**Computed formation energy and minimum direct gap of crystals of space group Amm2**

The following table collects the calculated formation energy and minimum direct gap of 8 crystals of space group Amm2. The calculations were carried out in VASP at the PBEsol level.

| crystal | formation energy (eV/atom) | minimum direct gap (eV) |
|---|---|---|
| Sc4ZrHfO10 | -3.63 | 4.57 |
| Ca2ZrGeO6 | -2.79 | 3.19 |
| MgTiGeO5 | -2.54 | 2.91 |
| ScTaSn2O6 | -2.42 | 2.39 |
| Li8SiGeO8 | -2.25 | 4.56 |
| Al5GaN6 | -1.24 | 2.78 |
| Al4SbP3 | -0.39 | 0.40 |
| YGa2In3N6 | -0.23 | 0.36 |

The formation energy ranges from -3.63 eV/atom for Sc4ZrHfO10 to -0.23 eV/atom for YGa2In3N6. The formation energy and the minimum direct gap tend to move in opposite directions across the table. The tendency does not hold for Li8SiGeO8 and MgTiGeO5. With a formation energy of -2.25 eV/atom, Li8SiGeO8 exceeds MgTiGeO5 (-2.54 eV/atom), but the minimum direct gap of Li8SiGeO8, 4.56 eV, is larger than that of MgTiGeO5, 2.91 eV. A mean formation energy of -2.73 eV/atom is found for the 5 crystals that contain oxygen, and one of -0.62 eV/atom for the rest.